## Computed values of net spin moments per atom for crystals that contain silicon

The following table contains calculated net spin moments per atom for 11 crystals that contain silicon. The calculations used r2SCAN as implemented in the unnamed plane-wave code. The mean atomic mass is determined by the formula and requires no calculation.

| crystal | mean atomic mass (u) | net moment per atom (μB) |
|---|---|---|
| DyTiSi (P4/nmm) | 79.48 | 2.040 |
| Co2ReSi (Heusler) | 83.04 | 1.188 |
| Mn4SiGe3 (R3) | 58.22 | 1.132 |
| MnCoRuSi (F-43m) | 60.76 | 1.009 |
| FeCo3Si2 (C2/m) | 48.14 | 0.939 |
| Nb5Mn5Si6 (P31m) | 56.73 | 0.888 |
| CaFe2Si4O12 (C2) | 24.01 | 0.526 |
| Co2Pt2SiGe (Pm) | 101.46 | 0.409 |
| CoMoSi4 (Cmmm) | 44.54 | 0.328 |
| CeCu2SiGe (I4mm) | 73.59 | 0.168 |
| LaCoSi (P4/nmm) | 75.31 | 0.126 |

DyTiSi has the largest net spin moment per atom in the table, 2.040 μB. The smallest value, 0.126 μB, belongs to LaCoSi. For these crystals, the net spin moment per atom and the mean atomic mass appear unrelated. Such results leave open whether every crystal listed can be synthesized. Several are hypothetical structures.